**Calculated electron affinity, ionisation energy and band gap of films with (11-20) faces**

For 10 films with (11-20) faces, this entry gives electron affinity, ionisation energy and band gap as obtained from RPBE calculations in GPAW 26.7.0. All structures were first relaxed with PBE.

| crystal | crystal structure | film | electron affinity (eV) | ionisation energy (eV) | band gap (eV) |
|---|---|---|---|---|---|
| Li2ClF(11-20) | P3m1 | 14.2 Å | 1.663 | 7.290 | 5.6 |
| ZnBeSe2(11-20) | P3m1 | 3.9 Å | 2.370 | 6.060 | 3.7 |
| HgCdSe2(11-20) | P3m1 | 4.4 Å | 3.846 | 5.622 | 1.8 |
| GaInN2(11-20) | – | 7 Å, Ga at the surface | 4.695 | 5.545 | 0.8 |
| GaCuPCl(11-20) | R3m | 3.9 Å | 3.273 | 5.537 | 2.3 |
| MgCd2Te3(11-20) | P3m1 | 9.3 Å | 3.614 | 5.421 | 1.8 |
| Pb2TeSe(11-20) | R-3m | 4.5 Å | 3.133 | 4.545 | 1.4 |
| Ge(11-20) | P6_3/mmc | 8.1 Å, H-capped | 3.002 | 4.520 | 1.5 |
| TiSiC2(11-20) | P3m1 | 6.5 Å | 3.237 | 4.043 | 0.8 |
| ScInN2(11-20) | – | 7 Å, Sc at the surface | 2.308 | 3.653 | 1.3 |

Crystals with a higher ionisation energy tend to have a larger band gap as well. Against the trend, GaInN2(11-20) combines a higher ionisation energy than Ge(11-20) (5.545 eV versus 4.520 eV) with a smaller band gap (0.8 eV versus 1.5 eV).